For 15 crystals that contain phosphorus I calculated the volume per atom, formation energy and density with PBEsol, running the calculations in VASP. The table lists the results. The column with the mean atomic mass comes from the formulas, not from the calculations.

| crystal | volume per atom (Å³) | mean atomic mass (u) | formation energy (eV/atom) | density (g/cm³) |
|---|---|---|---|---|
| Ba3SbP (Pmm2) | 46.195 | 112.94 | -0.79 | 4.060 |
| Ba3Pd6Sb2AsP3 (Cm) | 21.947 | 97.46 | -0.76 | 7.374 |
| In3SbP2 (Pm) | 28.214 | 88.03 | -0.12 | 5.181 |
| AlIn3Sb2P2 (C2) | 28.369 | 84.61 | -0.12 | 4.953 |
| Ta3Nb3PN5 (C2) | 11.502 | 76.88 | -1.12 | 11.099 |
| AlGa5Sb3P3 (R3) | 24.293 | 69.48 | -0.17 | 4.750 |
| HfNi4P2 (P4_2/mnm) | 11.769 | 67.89 | -0.87 | 9.578 |
| In4B4As3P5 (Pmm2) | 18.432 | 55.13 | 0.12 | 4.967 |
| B4Sb3P (Cm) | 16.179 | 54.94 | 0.27 | 5.638 |
| AlGa5P5N (Cm) | 18.289 | 45.37 | -0.40 | 4.120 |
| Li4Cu4As3P (Amm2) | 14.554 | 44.81 | -0.40 | 5.112 |
| Fe3NiP4 (Pm) | 11.157 | 43.77 | -0.72 | 6.514 |
| Ti3P2N2 (P2_1/m) | 14.901 | 33.37 | -1.03 | 3.718 |
| Al2B2PN3 (Fmm2) | 9.784 | 18.57 | -0.62 | 3.152 |
| Li6VPO8 (Pm) | 10.068 | 15.72 | -2.46 | 2.593 |

The volume per atom ranges from 9.784 Å³ for Al2B2PN3 up to 46.195 Å³ for Ba3SbP. Crystals with a higher mean atomic mass mostly have a larger volume per atom as well.

Against this tendency, the volume per atom of Ta3Nb3PN5 (11.502 Å³) is smaller than that of AlGa5P5N (18.289 Å³), although Ta3Nb3PN5 has a higher mean atomic mass (76.88 u against 45.37 u). The 6 crystals that contain antimony have a mean volume per atom of 27.533 Å³, the others one of 13.384 Å³.